For 7 crystals of space group P-6, mean nearest-neighbour distance, formation energy and density were computed. The method was LDA, and the program was VASP 6.6.1. The table shows the results.

| crystal | mean nearest-neighbour distance (Å) | formation energy (eV/atom) | density (g/cm³) |
|---|---|---|---|
| Ta3Al3N8 | 1.8638 | −1.288 | 6.382 |
| Pd3W3Si2Ge | 2.4306 | −0.157 | 12.990 |
| Nb3Al3N8 | 1.8594 | −1.224 | 4.107 |
| Pd3W3SiGe2 | 2.4457 | −0.072 | 13.289 |
| V3Al3N8 | 1.7670 | −1.147 | 3.372 |
| LiY3TeSeS3 | 2.4808 | −1.413 | 3.085 |
| Zr3Co3Si2Ge | 2.4930 | −0.852 | 7.487 |

Crystals with a higher density mostly have a higher formation energy as well. Ta3Al3N8 and V3Al3N8 break the trend. The density is higher for Ta3Al3N8 (6.382 g/cm³) than for V3Al3N8 (3.372 g/cm³). The formation energy is lower for Ta3Al3N8 (−1.288 eV/atom) than for V3Al3N8 (−1.147 eV/atom).